# The volume per atom and density of some crystals of space group Pm

For 10 crystals of space group Pm, we worked out the volume per atom and density. The method was PBE, and the program was VASP 6.6.1. The table shows the values. Unlike the other columns, the mean atomic mass is not calculated. It is taken from the formula.

```
crystal        volume per atom (Å³)  mean atomic mass (u)  density (g/cm³)
Ta4NbWCN5                      11.5                 90.22           12.977
ScAlGa2N4                      12.2                 33.43            4.559
ZrTiV2Co4Si4                   13.0                 49.09            6.274
CoPtSiGe                       14.3                 88.68           10.264
Ta2VMoP4                       15.2                 79.09            8.625
Ca2ZnCdO4                      16.1                 40.24            4.143
AlGa3B2P6                      17.5                 36.97            3.506
In2Hg3Pt3                      21.4                177.08           13.715
Si4Ge3Sn                       23.4                 56.12            3.986
Zn4Hg4Te4Se3S                  29.5                115.20            6.480
```

In the table, the density ranges from 3.506 g/cm³ for AlGa3B2P6 to 13.715 g/cm³ for In2Hg3Pt3. So In2Hg3Pt3 has the highest density and AlGa3B2P6 the lowest density. Crystals with a higher density mostly have a higher mean atomic mass as well. This is a trend, not a strict rule. ScAlGa2N4 and Si4Ge3Sn go against this trend. The density of ScAlGa2N4 is higher (4.559 g/cm³ against 3.986 g/cm³). But its mean atomic mass is lower (33.43 u against 56.12 u). Si4Ge3Sn has heavier atoms than ScAlGa2N4, but it is less dense. The reason is that its atoms take up more room. The volume per atom is 23.4 Å³ for Si4Ge3Sn and 12.2 Å³ for ScAlGa2N4. The same happens with CoPtSiGe and Zn4Hg4Te4Se3S. CoPtSiGe has a higher density than Zn4Hg4Te4Se3S, 10.264 g/cm³ compared with 6.480 g/cm³. Its mean atomic mass is lower, though: 88.68 u compared with 115.20 u. Zn4Hg4Te4Se3S is less dense than CoPtSiGe even with heavier atoms. Its volume per atom is larger. It is 29.5 Å³ for Zn4Hg4Te4Se3S and 14.3 Å³ for CoPtSiGe. With PBE, volumes usually come out slightly too large. As a result, densities are slightly too low.